For 7 point defects in crystals that contain indium, we calculated the distance to the site's neighbours, substitution energy and maximum gap near the Fermi level with PBE, using the unnamed code. The results are collected in the table that follows.

```
crystal     crystal structure                      defect  mean distance to neighbours (Å)  substitution energy (eV)  max. gap near the Fermi level (eV)
InGaZnO4                  R3m  Mg-doped, cell of 49 atoms                           2.0179                    -2.569                                 1.3
Sc3InN4                  C2/m  Sn-doped, cell of 48 atoms                           2.2559                     0.421                                 0.8
ScInSiGeO7                 P1   F-doped, cell of 33 atoms                           1.8252                     0.875                                 2.6
GaInAsP            I2_12_12_1  Si-doped, cell of 32 atoms                           2.5096                     1.456                                 0.3
NaSrIn3P4               P-43m  Pb-doped, cell of 36 atoms                           2.6833                     2.177                                 0.4
YSc2InN4                I-4m2  Se-doped, cell of 32 atoms                           2.5626                     2.578                                 0.6
Al3GaIn2N6               P3m1   C-doped, cell of 36 atoms                           2.0198                     4.159                                 0.9
```

The largest maximum gap near the Fermi level belongs to F-doped ScInSiGeO7 (2.6 eV), while Si-doped GaInAsP has the smallest (0.3 eV). There is a general tendency in the table for a larger distance to the site's neighbours to go along with a smaller maximum gap near the Fermi level. Compare Pb-doped NaSrIn3P4 and Si-doped GaInAsP: the distance to the site's neighbours is larger for Pb-doped NaSrIn3P4 (2.6833 Å, against 2.5096 Å), while the maximum gap near the Fermi level is larger (0.4 eV, against 0.3 eV). Each defect here is neutral, and its energy is defined with respect to the pure elements, with which atoms are exchanged.